The following table gives calculated values for 11 crystals of space group Cmm2 that contain carbon. The lattice parameter b, volume per atom and lattice parameter c were computed with PBE, and all runs were performed with GPAW 26.7.0.

| crystal | b (Å) | volume per atom (Å³) | c (Å) |
|---|---|---|---|
| Zn3Cd3Te2C2 | 8.29 | 20.6 | 6.877 |
| Zn3Cd3Se2C2 | 8.23 | 19.1 | 6.253 |
| Zn3Cd3C2S2 | 8.14 | 18.0 | 6.008 |
| Si3Ge2PbC2 | 8.06 | 17.4 | 5.469 |
| Si3Ge2SnC2 | 7.83 | 16.7 | 5.367 |
| TaSi3Ge2C2 | 7.46 | 15.9 | 5.517 |
| Si3Ge2C3 | 6.81 | 13.6 | 4.775 |
| Hf2NbMoC4 | 6.21 | 12.1 | 5.391 |
| Ta2NbMoC4 | 6.04 | 11.3 | 5.213 |
| Ti2NbMoC4 | 6.00 | 10.9 | 5.208 |
| NbW2MoC4 | 5.90 | 10.7 | 5.108 |

The ranking by volume per atom coincides completely with the ranking by lattice parameter b. At the upper end of the range, Zn3Cd3Te2C2 reaches a lattice parameter b of 8.29 Å. At the lower end stands NbW2MoC4, with 5.90 Å. Volumes obtained with PBE are usually slightly larger than measured ones, so the densities are slightly too low.